Each of the 11 crystals that contain ruthenium below appears with its longitudinal speed of sound, elastic constant C11 and elastic constant C12, computed with PET-OMat-S in UPET.

```
crystal       structure  longitudinal speed of sound (km/s)  C11 (GPa)  C12 (GPa)
VFeRu2          Heusler                               5.932        310     155.49
TiCoRuW            P4mm                               5.249        327      95.43
Ru2WMo           P4/mmm                               5.627        464     122.45
Ni5Ru3Si2Ge2       P3m1                               5.526        329     187.91
TaAlRu2         Heusler                               5.853        400     148.68
HfNbRuN3           P3m1                               6.216        480     195.81
NbRuMo2         Heusler                               5.739        321     173.33
NiAgRu2          I4/mmm                               5.104        279     187.37
Pd3Ru2Si10       I4/mmm                               5.247        163     117.76
Ti3Ru2Mo         P4/mmm                               5.997        326     141.66
TiCuRu2          P4/mmm                               5.766        337     104.76
```

No clear connection between elastic constant C12 and longitudinal speed of sound appears in these data. Among these crystals, the highest elastic constant C12 belongs to HfNbRuN3, at 195.81 GPa, and the lowest to TiCoRuW, at 95.43 GPa.